The table gives calculated volume per atom and Poisson's ratio for 8 crystals that contain cadmium. The calculations were done in Quantum ESPRESSO 7.5 at the PBEsol level.

| crystal | structure | volume per atom (Å³) | Poisson's ratio |
|---|---|---|---|
| Nb2Cd2O7 | Fd-3m | 12.64 | 0.2838 |
| Mg3CdO4 | P-43m | 12.90 | 0.3569 |
| MgCdO2 | R3m | 13.90 | 0.3789 |
| MgCdS2 | R3m | 23.65 | 0.3647 |
| CdAs2 | I4_122 | 24.71 | 0.3053 |
| ZnCdSe2 | R3m | 25.19 | 0.3421 |
| Ca3Cd2Hg | P-3m1 | 26.37 | 0.2515 |
| MgCdSe2 | R3m | 27.19 | 0.3623 |

Of all the crystals in the table, MgCdO2 has the highest Poisson's ratio (0.3789) and Ca3Cd2Hg the lowest (0.2515). In this table we could not see any clear relation between the volume per atom and the Poisson's ratio. The Poisson's ratio falls steadily along MgCdO2 0.3789, MgCdS2 0.3647, MgCdSe2 0.3623, where one element moves down its group of the periodic table. The 4 crystals that contain magnesium have a mean Poisson's ratio of 0.3657, compared with 0.2957 for the others.